Computed volume per atom and band gap for crystals that contain calcium

Here I report calculated volume per atom and band gap for 10 crystals that contain calcium. All values come from r2SCAN calculations carried out in GPAW.

| crystal | structure | volume per atom (Å³) | band gap (eV) |
|---|---|---|---|
| CaPd2As2 | P4/mmm | 19.267 | 0.00 |
| CaTaPd4P4 | C2/m | 16.735 | 0.00 |
| CaGe2 | I4/mmm | 25.061 | 0.00 |
| CaAu5 | F-43m | 20.059 | 0.00 |
| Ca2Au2Pb | P4/mbm | 25.066 | 0.00 |
| Ca3PbO | Pm-3m | 22.743 | 0.24 |
| Sr3CaSe4 | Pm-3m | 29.863 | 2.65 |
| CaH2 | Pnma | 11.802 | 3.50 |
| CaBr2 | rutile | 33.768 | 4.99 |
| CaF2 | rutile | 15.933 | 7.56 |

Sorting the crystals by band gap reveals no clear pattern in the volume per atom.